This page collects mean nearest-neighbour distance, density of states near the Fermi level, work function and surface energy for 14 films with (100) faces. All values come from r2SCAN calculations in the unnamed code.

```
crystal,crystal structure,film,mean nearest-neighbour distance (Å),DOS within 0.2 eV of the Fermi level (states/eV per atom),work function (eV),surface energy (J/m²)
Li7Sn2(100),Cmmm,9.7 Å,2.7102,0.18,2.779,0.55
ThNi2P2(100),P4/nmm,4.1 Å,2.3471,0.45,4.014,1.16
YScSb(100),P4/nmm,4.3 Å,3.0385,1.44,3.408,1.21
LaNi2SiSn(100),I4mm,8.5 Å,2.4141,0.58,3.886,1.25
NiPdGe2(100),Pmn2_1,8.8 Å,2.3759,0.47,4.672,1.38
AlCu(100),C2/m,3.8 Å,2.5229,0.50,4.374,1.40
Al2Pt(100),I4/mcm,15.2 Å,2.5736,0.39,4.203,1.51
Hf4N3(100),I4/mmm,4.5 Å,2.2252,0.42,2.620,1.69
RuWN(100),P4/nmm,5.6 Å,2.0446,0.87,4.905,2.40
TaW2Si6(100),C2/m,11.9 Å,2.5623,0.45,4.370,2.42
RuB2(100),Pmmn,14.2 Å,1.9054,0.25,5.041,2.70
Ni2B(100),I4/mcm,4.9 Å,1.9544,0.58,4.346,2.86
Nb5W2(100),I4/mmm,4.8 Å,2.6445,0.77,3.545,2.89
NbW2CN2(100),C2,12.1 Å,2.1250,0.34,3.574,3.18
```

For density of states near the Fermi level, the values run between 0.18 states/eV per atom for Li7Sn2(100) and 1.44 states/eV per atom for YScSb(100). Across the table, mean nearest-neighbour distance and density of states near the Fermi level vary without a clear pattern between them.